### Sheets that contain indium compared by minimum direct gap, mean nearest-neighbour distance, energy above the bulk and ionisation energy

For 12 sheets that contain indium, the table gives minimum direct gap, mean nearest-neighbour distance, energy above the bulk and ionisation energy as calculated with rev-vdW-DF2 in VASP.

\begin{tabular}{lrrrrr}
\hline
crystal & form & minimum direct gap (eV) & mean nearest-neighbour distance (Å) & energy above the bulk (J/m²) & ionisation energy (eV) \\
\hline
InB2N3 & 2 layers & 2.463 & 1.568 & 0.419 & 5.664 \\
AlIn2Se3 & single layer & 1.994 & 2.513 & 0.253 & 6.181 \\
GaInS3 & 2 layers & 1.859 & 2.349 & 0.274 & 6.856 \\
InI & 2 layers & 1.775 & 3.237 & 0.356 & 4.965 \\
Ga3In3Se4S2 & single layer & 1.644 & 2.495 & 0.246 & 6.120 \\
InSe & single layer & 1.573 & 2.669 & 0.255 & 6.175 \\
GaIn3Se3S & single layer & 1.514 & 2.559 & 0.251 & 6.196 \\
InS & 2 layers & 1.331 & 2.542 & 0.258 & 6.298 \\
In2SeS & 2 layers & 1.171 & 2.577 & 0.245 & 6.050 \\
In2SbCl & single layer & 1.119 & 2.898 & 0.139 & 4.800 \\
In2Te5 & 2 layers & 1.067 & 2.841 & 0.324 & 5.149 \\
MgIn2Se4 & single layer & 0.707 & 2.596 & 0.248 & 5.492 \\
\hline
\end{tabular}

Looking at the ionisation energy alone, the range runs from 4.800 eV for In2SbCl to 6.856 eV for GaInS3. The ionisation energy and the mean nearest-neighbour distance tend to move in opposite directions: a crystal whose ionisation energy is higher usually has a smaller mean nearest-neighbour distance. Against the trend, the mean nearest-neighbour distance of GaIn3Se3S (2.559 Å) is larger than that of InB2N3 (1.568 Å), even though the ionisation energy of GaIn3Se3S is higher, 6.196 eV against 5.664 eV.